# Debye temperature and effective hole mass for a set of crystals of three elements

Below are 10 crystals of three elements with their Debye temperature and effective hole mass. Each value was calculated in VASP with PBE.

```
crystal                elastic Debye temperature (K)  hole mass (mₑ)
Mg2PbO4 (spinel)                                 419           1.577
LiAlO2 (R-3m)                                    897           1.808
TaFeSb (half-Heusler)                            358           0.959
Mg2TeSe (P4/mmm)                                 321           0.304
Y2CdSe4 (spinel)                                 208           0.346
AlGa4As5 (R3m)                                   335           0.065
Mg4TiN4 (P-43m)                                  731           1.243
NbBiO4 (P2/c)                                    347           0.876
MgZnSe2 (P6_3mc)                                 251           0.342
CaMg2N2 (P-3m1)                                  696           0.493
```

LiAlO2 has the largest effective hole mass in the table, 1.808 mₑ. AlGa4As5 has the smallest effective hole mass, 0.065 mₑ. The table shows a trend. Where the effective hole mass is larger, the Debye temperature is mostly higher. Compare Y2CdSe4 and AlGa4As5. Y2CdSe4 has the larger effective hole mass, 0.346 mₑ against 0.065 mₑ. But its Debye temperature is lower, 208 K against 335 K. TaFeSb and CaMg2N2 are another exception. TaFeSb has the larger effective hole mass (0.959 mₑ against 0.493 mₑ), but its Debye temperature is lower: 358 K against 696 K. 3 crystals in the table contain oxygen. Their mean effective hole mass is 1.420 mₑ, against 0.536 mₑ for the rest.